Computed minimum direct gaps of crystals of space group Amm2 that contain oxygen

Using GPAW 26.7.0 with WC, the minimum direct gaps were calculated for 9 crystals of space group Amm2 that contain oxygen, and the table below presents them side by side. It should be kept in mind that the geometries come from a prior relaxation with r2SCAN. Unlike the other columns, the mean atomic mass is not computed from the calculations. It is fixed by the formula alone.

```
crystal    minimum direct gap (eV)  mean atomic mass (u)
KScZr2O6                     3.686                 36.25
KScSn2O6                     2.133                 41.75
NbAlSn2O6                    1.580                 45.33
NaLiTa2O6                    2.897                 48.78
KScHf2O6                     3.640                 53.70
KYHf2O6                      4.333                 58.10
NbAlPb2O6                    1.483                 63.03
KLaHf2O6                     3.662                 63.10
NbSn2BiO6                    2.359                 63.53
```

Of all the crystals in the table, KYHf2O6 has the largest minimum direct gap, at 4.333 eV, whereas NbAlPb2O6 has the smallest minimum direct gap, at 1.483 eV. Comparing the minimum direct gap with the mean atomic mass across the table, we find no consistent pattern connecting them. Averaged over the 3 crystals that contain niobium, the minimum direct gap comes to 1.807 eV. The remaining crystals give a mean of 3.392 eV.